We calculated the band gaps of 8 crystals of three elements with HSE06, running the calculations in VASP 6.6.1. The table gathers the results. The structures used here were relaxed beforehand with r2SCAN, another method. The mean atomic mass was not calculated in the usual sense. You can get it from the formula alone.

| crystal | structure | mean atomic mass (u) | band gap (eV) |
|---|---|---|---|
| Al5Ga3Sb8 | Cm | 82.4 | 1.17 |
| Zr4Se3S5 | P1 | 63.5 | 1.33 |
| Si3Sn3N8 | Pm | 39.5 | 2.88 |
| HfRhBi | half-Heusler | 163.5 | 0.76 |
| Cd3TeS2 | C2/m | 88.2 | 0.00 |
| Ga7As3P4 | R3m | 59.8 | 1.84 |
| HfPdSi | Pnma | 104.3 | 0.00 |
| ZrTiO4 | P4/nbm | 33.8 | 4.58 |

Sort the rows by band gap and the mean atomic mass mostly drops as you go, so a larger band gap usually means a lower mean atomic mass. HfRhBi and Cd3TeS2 run against this tendency. HfRhBi has the larger band gap of the two (0.76 eV and 0.00 eV), while its mean atomic mass is higher (163.5 u and 88.2 u).